## A comparison of substitution energy, distance to the site's neighbours and change in volume per atom across silver-doped crystals

For this report I calculated the substitution energy, distance to the site's neighbours and change in volume per atom of 7 silver-doped crystals, using r2SCAN in VASP, and the results are gathered in the table below.

```
crystal     crystal structure                      defect  substitution energy (eV)  mean distance to neighbours (Å)  change in volume (%)
Pd2Si            antifluorite  Ag-doped, cell of 24 atoms                      1.65                             2.54                 1.061
Fe                        bcc  Ag-doped, cell of 32 atoms                      1.18                             2.58                 1.412
YIr2              cubic Laves  Ag-doped, cell of 24 atoms                      1.25                             2.72                 0.759
HfSiO4               I4_1/amd  Ag-doped, cell of 36 atoms                     15.30                             2.30                 1.134
BaCd11               I4_1/amd  Ag-doped, cell of 24 atoms                      0.07                             3.20                -0.816
Hg2Pt                  P4/mmm  Ag-doped, cell of 24 atoms                      0.64                             2.86                 0.790
Li2ZnPd4Sn               R-3m  Ag-doped, cell of 32 atoms                      1.14                             2.74                 1.309
```

In most cases a higher substitution energy goes with a smaller distance to the site's neighbours. Ag-doped YIr2 goes against this. Its substitution energy is higher than that of Ag-doped Fe (1.25 eV against 1.18 eV), yet its distance to the site's neighbours is larger (2.72 Å against 2.58 Å). Ag-doped HfSiO4 comes out with the highest substitution energy in the table, 15.30 eV, whilst Ag-doped BaCd11 has the lowest substitution energy, 0.07 eV. Only neutral defects are considered, and their energies assume that atoms are exchanged with the pure elements.